Below are calculated bulk modulus and Young's modulus for 11 crystals of space group I-42d. The values come from PET-OMAD-S calculations run in UPET.

```
crystal  bulk modulus (GPa)  Young's modulus (GPa)
ZnSnSb2                43.9                     53
CdSnP2                 60.6                     78
CdSnSb2                44.8                     55
GaAgSe2                56.8                     42
ZnSnAs2                58.2                     75
ZnBeS2                 83.7                    118
SiO2                   22.1                     61
CO2                   145.8                    296
Ga2BiP                 55.0                     75
MgSnAs2                48.8                     54
CdBi2S4                49.7                     53
```

In the table, SiO2 has the lowest bulk modulus, 22.1 GPa, and CO2 the highest, 145.8 GPa. A higher bulk modulus mostly goes with a higher Young's modulus. GaAgSe2 and SiO2 do not follow this: GaAgSe2 has the higher bulk modulus (56.8 GPa against 22.1 GPa), but its Young's modulus is lower (42 GPa against 61 GPa).